# Comparing band gaps in crystals of four elements

We calculated the band gaps of 6 crystals of four elements with LDA, using Elk. The results are shown in the table below. The atomic positions and cell shapes come from an earlier relaxation with rVV10. Unlike the other columns, the mean atomic mass needs no calculation of this kind. We can work it out from the formula alone.

```
crystal    structure  band gap (eV)  mean atomic mass (u)
ReMoTe3S        P3m1           0.00                116.17
WSnSe2S2        P3m1           0.00                 87.44
GeSnSe2S2       P3m1           0.00                 68.90
SrPbPBr         Pmm2           0.18                101.42
SrPbPCl         Pmm2           0.35                 90.31
WMoSe2S2       P-6m2           0.76                 83.64
```

In this table, the mean atomic mass and the band gap do not seem to be related in any clear way.